Ionisation energy, band gap and electron affinity of films with (11-20) faces from calculation

For 15 films with (11-20) faces, the ionisation energy, band gap and electron affinity given below were calculated with HSEsol using VASP 6.6.1. Each crystal structure had been relaxed with PBE beforehand.

```
crystal            crystal structure    film  ionisation energy (eV)  band gap (eV)  electron affinity (eV)
BaYbPBr(11-20)                   R3m   6.7 Å                    3.52            1.3                    2.24
NaAuTe(11-20)               P6_3/mmc   4.7 Å                    4.11            1.2                    2.91
GeTe(11-20)                      R3m   8.5 Å                    5.11            1.0                    4.10
SnPb2SeS2(11-20)                P3m1   4.3 Å                    5.13            2.0                    3.13
GeSn2Te2Se(11-20)               P3m1   4.3 Å                    5.20            1.4                    3.84
InSb(11-20)                 wurtzite   9.4 Å                    5.22            1.4                    3.77
PbSnS2(11-20)                   R-3m   4.2 Å                    5.27            2.1                    3.19
Al2SbAs(11-20)                  P3m1   6.3 Å                    5.58            1.2                    4.40
Al3As2P(11-20)                  P3m1  10.0 Å                    5.96            1.5                    4.48
InN(11-20)                  wurtzite   7.2 Å                    6.01            1.2                    4.79
Cd2TeSe(11-20)                  P3m1   9.1 Å                    6.19            2.2                    3.99
CuAgCl2(11-20)                  P3m1   3.9 Å                    6.32            3.0                    3.37
CuAgBr2(11-20)                   R3m   8.4 Å                    6.43            2.4                    4.03
Cd2SeS(11-20)                   P3m1   8.6 Å                    6.65            2.5                    4.11
BN(11-20)                   wurtzite   7.7 Å                    7.57            5.4                    2.20
```

Crystals with a larger band gap mostly have a higher ionisation energy as well. For SnPb2SeS2(11-20) and InN(11-20), the band gap is 2.0 eV and 1.2 eV, and the ionisation energy is 5.13 eV and 6.01 eV. Here the crystal with the larger band gap has the lower ionisation energy, against the tendency.